**Calculated lattice parameter c and mean nearest-neighbour distance for crystals of space group P4mm that contain fluorine**

Below are calculated lattice parameter c and mean nearest-neighbour distance for 6 crystals of space group P4mm that contain fluorine. Method: PBE, program: Quantum ESPRESSO. Mean atomic mass is listed for reference. It follows from the formula.

| crystal | mean atomic mass (u) | c (Å) | mean nearest-neighbour distance (Å) |
|---|---|---|---|
| BaSrZn2N2F2 | 53 | 8.755 | 2.3218 |
| NaBiCl2F2 | 57 | 6.791 | 2.5778 |
| NaBiBr2F2 | 72 | 7.186 | 2.6704 |
| NaBiI2F2 | 87 | 8.579 | 2.7187 |
| CsTlBrF | 109 | 7.357 | 2.8844 |
| CsRbClF | 68 | 7.164 | 2.9432 |

On the whole, mean atomic mass goes up with mean nearest-neighbour distance: where the mean nearest-neighbour distance is larger, the mean atomic mass tends to be higher too. Compare CsRbClF and NaBiI2F2: CsRbClF has a mean nearest-neighbour distance of 2.9432 Å and NaBiI2F2 one of 2.7187 Å, so CsRbClF has the larger mean nearest-neighbour distance. Its mean atomic mass is lower, though: 68 u for CsRbClF, 87 u for NaBiI2F2.

Going down the group in NaBiCl2F2 2.5778 Å, NaBiBr2F2 2.6704 Å, NaBiI2F2 2.7187 Å, the mean nearest-neighbour distance rises at each step. Of all the crystals here, BaSrZn2N2F2 has the smallest mean nearest-neighbour distance, 2.3218 Å, and CsRbClF the largest, 2.9432 Å.

Calculations like these don't tell us whether all of these crystals can actually be made. Some of them exist only on paper.